### Computed density of states near the Fermi level and change in volume per atom, point defects in crystals that contain carbon

The density of states near the Fermi level and change in volume per atom shown here were calculated for 15 point defects in crystals that contain carbon with Quantum ESPRESSO at the PBE level.

| crystal | crystal structure | defect | DOS within 0.4 eV of the Fermi level (states/eV per atom) | change in volume (%) |
|---|---|---|---|---|
| Si7GeC6 | Imm2 | 14.3% In | 0.08 | 7.4 |
| Ti8CN7 | Cmmm | 7.14% P | 0.42 | 3.8 |
| Ti2CN | P-3m1 | 12.5% Hf | 0.40 | 3.1 |
| HfC | rock salt | P-doped, cell of 32 atoms | 0.15 | 2.7 |
| Ti5CN4 | R-3m | 25% O | 0.45 | 1.0 |
| Nb4VC2N3 | P-6m2 | Ti-doped, cell of 40 atoms | 0.49 | 0.7 |
| HfTaNb2C4 | Cmmm | 25% O | 0.30 | 0.5 |
| Nb3W3C5 | Cm | 6.67% B | 0.42 | 0.4 |
| Ti3CN2 | P-3m1 | O-doped, cell of 24 atoms | 0.39 | 0.4 |
| Si3C | C2/m | 12.5% B | 0.10 | 0.3 |
| HfTiNbC3 | P3m1 | 11.1% Zr | 0.27 | 0.1 |
| HfNb3Al2C2 | P3m1 | 12.5% Ga | 0.35 | 0.0 |
| Ti4Al2CN | P-3m1 | Ga-doped, cell of 32 atoms | 0.43 | -0.2 |
| Nb2C | CdI2 type | 25% N | 0.46 | -0.6 |
| ScVC2 | R-3m | 25% Ti | 0.30 | -2.5 |

Si7GeC6 with 14.3% In has the largest change in volume per atom in the table (7.4 %), and ScVC2 with 25% Ti has the smallest change in volume per atom (-2.5 %). Compared crystal by crystal, density of states near the Fermi level and change in volume per atom follow no recognizable pattern.